Computed maximum shift of a host atom and density of states near the Fermi level of selected point defects in crystals that contain hafnium

The table below gives the maximum shift of a host atom and density of states near the Fermi level of 9 point defects in crystals that contain hafnium, which I calculated with PBE+D3(BJ) in the unnamed code.

| crystal | crystal structure | defect | max. shift of a host atom (Å) | DOS within 0.4 eV of the Fermi level (states/eV per atom) |
|---|---|---|---|---|
| HfVS4 | C2/m | S vacancy (next to 2 Hf and 1 V), cell of 35 atoms | 0.392 | 0.44 |
| HfTaTeSe3 | Pm | Te-on-Se antisite (site 4 of 6), cell of 24 atoms | 0.067 | 0.42 |
| Hf3TaTeSe7 | P3m1 | Se vacancy (site 7 of 7), cell of 35 atoms | 0.290 | 0.40 |
| ZrHf2Te3Se3 | P3m1 | Te vacancy (site 3 of 3), cell of 35 atoms | 0.024 | 0.33 |
| HfNbS4 | P-3m1 | S vacancy (next to 3 Nb), cell of 23 atoms | 0.361 | 0.32 |
| ZrHf2Nb2S10 | Cm | Hf-on-Nb antisite (site 1 of 2), cell of 30 atoms | 0.079 | 0.25 |
| Hf2Te2SeS | Cm | Te interstitial, cell of 37 atoms | 1.351 | 0.18 |
| Hf3TeSe4S | P3m1 | Se-on-S antisite, cell of 36 atoms | 0.037 | 0.15 |
| Hf2TeSe2S | Pm | S-on-Te antisite, cell of 24 atoms | 0.068 | 0.11 |

The maximum shift of a host atom ranges from 0.024 Å for the Te vacancy in ZrHf2Te3Se3 to 1.351 Å for the Te interstitial in Hf2Te2SeS. I see no clear relation between maximum shift of a host atom and density of states near the Fermi level in this table. The Te-on-Se antisite in HfTaTeSe3 and the S-on-Te antisite in Hf2TeSe2S have nearly the same maximum shift of a host atom (0.067 Å and 0.068 Å) but clearly different density of states near the Fermi level (0.42 states/eV per atom and 0.11 states/eV per atom).